## Calculated maximum gap near the Fermi level and defect formation energy for point defects in crystals that contain silicon

This table covers 17 point defects in crystals that contain silicon and gives maximum gap near the Fermi level and defect formation energy for each. The values come from PBEsol calculations run in GPAW 26.7.0.

| crystal | crystal structure | defect | max. gap near the Fermi level (eV) | defect formation energy (eV) |
|---|---|---|---|---|
| Si2Ge3Sn | Cm | Si-on-Ge antisite (next to 1 Ge, 1 Si and 2 Sn), cell of 36 atoms | 0.2 | 0.1 |
| Si3Ge4Sn | Pmm2 | Si-on-Sn antisite, cell of 32 atoms | 0.3 | -0.1 |
| Si2Ge | Cm | Ge-on-Si antisite (site 2 of 8), cell of 24 atoms | 0.4 | 0.0 |
| Si2PbC3 | P6_3mc | Si-on-Pb antisite, cell of 36 atoms | 0.4 | -4.5 |
| SiGe | C2/c | Ge-on-Si antisite, cell of 64 atoms | 0.4 | 0.0 |
| Cs2SiAs2 | Ibam | Li interstitial, cell of 31 atoms | 0.8 | 0.8 |
| Mg2SiSnAs4 | C2 | Si-on-Sn antisite, −3% biaxial strain in the (110) plane, cell of 32 atoms | 1.1 | -0.1 |
| SiGe5N8 | I-4 | Ge vacancy (site 1 of 2), cell of 27 atoms | 1.4 | 8.3 |
| SiC | P6_3mc | C-on-Si antisite (site 2 of 2), cell of 32 atoms | 1.4 | 3.3 |
| SiGe3Sn2N8 | Pm | Si-on-Ge antisite (site 1 of 3), cell of 28 atoms | 1.5 | -2.5 |
| NbInSi2O8 | I-4m2 | Si vacancy (site 2 of 2), cell of 35 atoms | 2.6 | 14.2 |
| Mg2SiGeN4 | P2_1 | Mg vacancy (site 2 of 2), cell of 31 atoms | 2.9 | 6.6 |
| Si2SnO6 | C2/c | Sn vacancy, cell of 35 atoms | 3.1 | 12.2 |
| Zr2SiGeO8 | P-4m2 | O vacancy (next to 1 Ge and 1 Zr), cell of 23 atoms | 3.8 | 4.1 |
| Si3GeO8 | C2 | O vacancy (site 3 of 4), cell of 23 atoms | 4.6 | 4.9 |
| SiO2 | I4_1/amd | Si vacancy, cell of 29 atoms | 5.6 | 14.0 |
| MgSiO3 | Pnma | Mg vacancy, cell of 39 atoms | 5.6 | 8.3 |

Crystals with a higher defect formation energy tend to have a larger maximum gap near the Fermi level. The Si-on-Ge antisite in Si2Ge3Sn breaks the tendency. With 0.1 eV, its defect formation energy is higher than the -2.5 eV of the Si-on-Ge antisite in SiGe3Sn2N8. Its maximum gap near the Fermi level of 0.2 eV is smaller than the 1.5 eV of the Si-on-Ge antisite in SiGe3Sn2N8.